The table lists the density of states near the Fermi level, mean nearest-neighbour distance and density of 19 crystals that contain silicon, calculated with PBEsol in VASP.

```
crystal             DOS within 0.2 eV of the Fermi level (states/eV per atom)  mean nearest-neighbour distance (Å)  density (g/cm³)
ZrSi2 (Fddd)                                                              0.3                                 2.65              5.0
LaRuSi (P6_3/mmc)                                                         0.7                                 2.65              7.1
Ta2SiGe (Pmmm)                                                            0.4                                 2.60             12.0
La2FeRuSi2 (P-4m2)                                                        0.8                                 2.59              6.8
NbSi2 (P6_422)                                                            0.4                                 2.57              5.7
ThPd2Si2 (I4/mmm)                                                         0.4                                 2.57              9.5
Zr3TiSi4 (Pm)                                                             0.3                                 2.56              5.4
TaWSi (P3m1)                                                              0.6                                 2.56             13.4
Zr2HfWSi4 (Pm)                                                            0.5                                 2.54              8.4
YRu3Si2 (P6/mmm)                                                          0.9                                 2.53              7.9
Ti2WSi6 (C222)                                                            0.3                                 2.53              6.1
ZrHfNiSi2 (I-4m2)                                                         0.9                                 2.51              7.7
HfTiMo2Si4 (Pm)                                                           0.7                                 2.51              7.5
TiVSi4 (F222)                                                             0.3                                 2.48              4.5
ZrTi2PtSi4 (Pm)                                                           0.6                                 2.48              6.7
Co2ReSi (Heusler)                                                         1.7                                 2.48             11.8
Si5Pb (P3m1)                                                              0.2                                 2.39              4.2
Fe2Si (I4/mmm)                                                            0.7                                 2.36              7.4
VCo3Si4 (R3)                                                              0.9                                 2.29              6.3
```

We saw no clear link between the mean nearest-neighbour distance and the density of states near the Fermi level of these crystals.